**Computed mean nearest-neighbour distance, Debye temperature, Young's modulus and bulk modulus for crystals that contain mercury**

For 13 crystals that contain mercury, we calculated the mean nearest-neighbour distance, Debye temperature, Young's modulus and bulk modulus with MACE-MPA-0+D3(BJ) in MACE, and the results are collected in the table below.

<table>
<tr><th>crystal</th><th>mean nearest-neighbour distance (Å)</th><th>elastic Debye temperature (K)</th><th>Young's modulus (GPa)</th><th>bulk modulus (GPa)</th></tr>
<tr><td>Hg3TeS2 (C2)</td><td>2.4912</td><td>135</td><td>31</td><td>24</td></tr>
<tr><td>MgCd2HgTe4 (Cm)</td><td>2.8078</td><td>145</td><td>31</td><td>39</td></tr>
<tr><td>Hg4Te3Se (R3m)</td><td>2.7798</td><td>131</td><td>34</td><td>39</td></tr>
<tr><td>HgCdSe2 (Cm)</td><td>2.6647</td><td>137</td><td>29</td><td>43</td></tr>
<tr><td>Cd4HgSe5 (P6_3mc)</td><td>2.6606</td><td>150</td><td>31</td><td>44</td></tr>
<tr><td>HgZnTe2 (R3m)</td><td>2.6993</td><td>159</td><td>42</td><td>46</td></tr>
<tr><td>ZnHgSe2 (P3m1)</td><td>2.5379</td><td>167</td><td>40</td><td>53</td></tr>
<tr><td>MgHgS2 (P3m1)</td><td>2.4734</td><td>187</td><td>36</td><td>56</td></tr>
<tr><td>ZnCd4HgS6 (Pm)</td><td>2.4717</td><td>198</td><td>42</td><td>59</td></tr>
<tr><td>Zn3Cd2HgS6 (Pm)</td><td>2.3928</td><td>245</td><td>58</td><td>68</td></tr>
<tr><td>Hg2GeSnAsP3 (P1)</td><td>2.4193</td><td>194</td><td>50</td><td>71</td></tr>
<tr><td>Ca2MgHg3O6 (C2/m)</td><td>2.0662</td><td>226</td><td>55</td><td>79</td></tr>
<tr><td>MgZn3Hg2O6 (C2)</td><td>2.0334</td><td>263</td><td>70</td><td>109</td></tr>
</table>

Crystals with a larger mean nearest-neighbour distance tend to have a lower Debye temperature. For HgZnTe2 and Hg3TeS2, the trend does not hold: the mean nearest-neighbour distance is 2.6993 Å for HgZnTe2 and 2.4912 Å for Hg3TeS2, whereas the Debye temperature is 159 K and 135 K, respectively, so the Debye temperature of HgZnTe2 is higher. Some of these crystals exist only on paper, and calculations of this kind cannot tell whether all of them can be made.